10 crystals of space group I-42d with their elastic constant C44, lattice parameter c and formation energy, calculated with LDA in CP2K.

```
crystal  C44 (GPa)  c (Å)  formation energy (eV/atom)
Si2SnC       105.6   9.72                       0.319
ZnGeSb2       39.1  12.00                       0.019
CdSnSb2       27.5  12.75                      -0.001
ZnSnSb2       34.0  12.46                      -0.029
ZnPbP2        52.4  11.37                      -0.035
CdGeAs2       41.6  11.22                      -0.061
CdSiAs2       47.2  10.94                      -0.097
TlAgSe2       20.2  12.14                      -0.139
Al2GeSe       43.5  11.45                      -0.366
CuInS2        41.0  10.95                      -0.628
```

Si2SnC has the highest elastic constant C44 (105.6 GPa), and TlAgSe2 has the lowest elastic constant C44 (20.2 GPa). Crystals with a higher elastic constant C44 mostly have a smaller lattice parameter c. For ZnPbP2 the elastic constant C44 is higher than for CuInS2 (52.4 GPa, 41.0 GPa), but the lattice parameter c is larger (11.37 Å, 10.95 Å).